# Computed formation energy, Young's modulus and Debye temperature of crystals of space group C2/m

This page collects calculated values of formation energy, Young's modulus and Debye temperature for 12 crystals of space group C2/m. All calculations were carried out in MACE with MACE-MPA-0.

```
crystal,formation energy (eV/atom),Young's modulus (GPa),elastic Debye temperature (K)
Co3Pd2,0.07,205.66,397.2
Fe7Co,-0.01,258.88,518.6
Nb3AlCo8,-0.20,218.49,443.6
WMo2N3,-0.33,560.19,668.5
CdBiS2I,-0.52,35.40,165.4
Sc2Ti2S7,-1.41,48.84,309.9
In4SiO8,-1.83,104.47,365.7
Li4MgCdO4,-1.85,103.31,514.4
Ba2PbBiO6,-1.92,86.39,264.9
Y2ScCu3O6,-2.49,105.16,390.4
Mg4HfSnO8,-2.79,175.21,526.5
Hf3NbO8,-3.42,222.80,456.9
```

The Debye temperature is highest for WMo2N3 and lowest for CdBiS2I, with values of 668.5 K and 165.4 K respectively. A higher Debye temperature usually goes with a higher Young's modulus in this table. A case that does not fit is the comparison of Li4MgCdO4 (Debye temperature 514.4 K, Young's modulus 103.31 GPa) with Co3Pd2 (Debye temperature 397.2 K, Young's modulus 205.66 GPa), where the higher Debye temperature is accompanied by a lower Young's modulus.